## Results for crystals of space group Pmma: maximum zone-centre phonon frequency without LO shift, density and minimum optical phonon frequency

Calculated maximum zone-centre phonon frequency without LO shift, density and minimum optical phonon frequency for 9 crystals of space group Pmma are tabulated here. Method: MACE-MPA-0, program: MACE.

| crystal | max. phonon at Γ, no LO shift (cm⁻¹) | density (g/cm³) | min. optical phonon at Γ (cm⁻¹) |
|---|---|---|---|
| TiRu2W | 299.4 | 12.2 | 49.44 |
| RuMo | 146.1 | 10.9 | 95.27 |
| CoMo | 208.2 | 10.0 | 62.27 |
| TiNbRu2 | 273.8 | 9.3 | 38.70 |
| Mn2Fe2N | 602.8 | 7.5 | 58.44 |
| ReWO6 | 945.5 | 6.9 | 30.52 |
| WMoO6 | 960.2 | 5.3 | -225.48 |
| NbVO4 | 637.5 | 3.1 | -721.91 |
| TiSiO4 | 1117.3 | 1.9 | -103.99 |

Of all entries, TiSiO4 has the highest maximum zone-centre phonon frequency without LO shift at 1117.3 cm⁻¹, while RuMo has the lowest at 146.1 cm⁻¹. The maximum zone-centre phonon frequency without LO shift tends to fall as the density rises, with some exceptions. Not every pair follows this. For TiRu2W the density is 12.2 g/cm³, for CoMo it is 10.0 g/cm³, yet the maximum zone-centre phonon frequency without LO shift of TiRu2W, at 299.4 cm⁻¹, is higher than the 208.2 cm⁻¹ of CoMo. Of the entries, 4 contain oxygen. Their maximum zone-centre phonon frequency without LO shift averages 915.1 cm⁻¹, that of the others 306.1 cm⁻¹.

Where the table gives a negative frequency, the mode is imaginary. This form of the structure is thus not stable.